### Maximum atomic spin moment and gap between filled and empty levels of point defects in crystals that contain oxygen

Listed below are maximum atomic spin moment and gap between filled and empty levels for 16 point defects in crystals that contain oxygen. None of the values is measured, since all come from r2SCAN calculations in the unnamed code. The geometries used here come from an earlier relaxation with PBEsol.

```json
[
  {"crystal": "YSc2InO6", "crystal structure": "R3", "defect": "Sc interstitial, cell of 41 atoms", "max. spin moment of an atom (μB)": 0.15, "gap between filled and empty levels (eV)": 0.66},
  {"crystal": "ZrTiPb2O6", "crystal structure": "Pmm2", "defect": "In-doped, cell of 40 atoms", "max. spin moment of an atom (μB)": 0.15, "gap between filled and empty levels (eV)": 0.81},
  {"crystal": "TiSiO4", "crystal structure": "P2", "defect": "Cl-doped, cell of 36 atoms", "max. spin moment of an atom (μB)": 0.28, "gap between filled and empty levels (eV)": 0.59},
  {"crystal": "MgTa2O6", "crystal structure": "Pmn2_1", "defect": "Mg vacancy, cell of 35 atoms", "max. spin moment of an atom (μB)": 0.31, "gap between filled and empty levels (eV)": 0.00},
  {"crystal": "NbVO5", "crystal structure": "Cc", "defect": "Cl-doped, cell of 28 atoms", "max. spin moment of an atom (μB)": 0.55, "gap between filled and empty levels (eV)": 0.74},
  {"crystal": "Ta3VO10", "crystal structure": "Pm", "defect": "5% N", "max. spin moment of an atom (μB)": 0.61, "gap between filled and empty levels (eV)": 0.64},
  {"crystal": "ZrHf3O8", "crystal structure": "Amm2", "defect": "Hf vacancy (site 1 of 2), cell of 23 atoms", "max. spin moment of an atom (μB)": 0.73, "gap between filled and empty levels (eV)": 0.79},
  {"crystal": "GaCuW2O8", "crystal structure": "P2", "defect": "W vacancy (6-fold site), cell of 23 atoms", "max. spin moment of an atom (μB)": 0.77, "gap between filled and empty levels (eV)": 0.33},
  {"crystal": "ZrO2", "crystal structure": "Pca2_1", "defect": "Zr vacancy, cell of 23 atoms", "max. spin moment of an atom (μB)": 0.85, "gap between filled and empty levels (eV)": 0.00},
  {"crystal": "ScInCu2O4", "crystal structure": "P-3m1", "defect": "Cu-on-In antisite, −1% biaxial strain in the (0001) plane, cell of 32 atoms", "max. spin moment of an atom (μB)": 0.86, "gap between filled and empty levels (eV)": 0.09},
  {"crystal": "LuV4AgO12", "crystal structure": "P-1", "defect": "V interstitial, cell of 37 atoms", "max. spin moment of an atom (μB)": 1.01, "gap between filled and empty levels (eV)": 0.26},
  {"crystal": "TiNi4SiO8", "crystal structure": "F-43m", "defect": "Ga-doped, cell of 28 atoms", "max. spin moment of an atom (μB)": 1.59, "gap between filled and empty levels (eV)": 0.00},
  {"crystal": "Na3VO4", "crystal structure": "I-42m", "defect": "V-on-Na antisite (site 1 of 2), +2.4% biaxial strain in the (001) plane, cell of 32 atoms", "max. spin moment of an atom (μB)": 1.68, "gap between filled and empty levels (eV)": 0.00},
  {"crystal": "CaFeP2O7", "crystal structure": "P-1", "defect": "Ca-on-Fe antisite, cell of 44 atoms", "max. spin moment of an atom (μB)": 3.46, "gap between filled and empty levels (eV)": 0.95},
  {"crystal": "V2Mn2O7", "crystal structure": "C2/m", "defect": "F-doped, cell of 33 atoms", "max. spin moment of an atom (μB)": 3.86, "gap between filled and empty levels (eV)": 0.00},
  {"crystal": "MgZnO2", "crystal structure": "P3m1", "defect": "11.1% Mn", "max. spin moment of an atom (μB)": 3.96, "gap between filled and empty levels (eV)": 0.77}
]
```

Knowing the maximum atomic spin moment of a crystal in this table says little about its gap between filled and empty levels.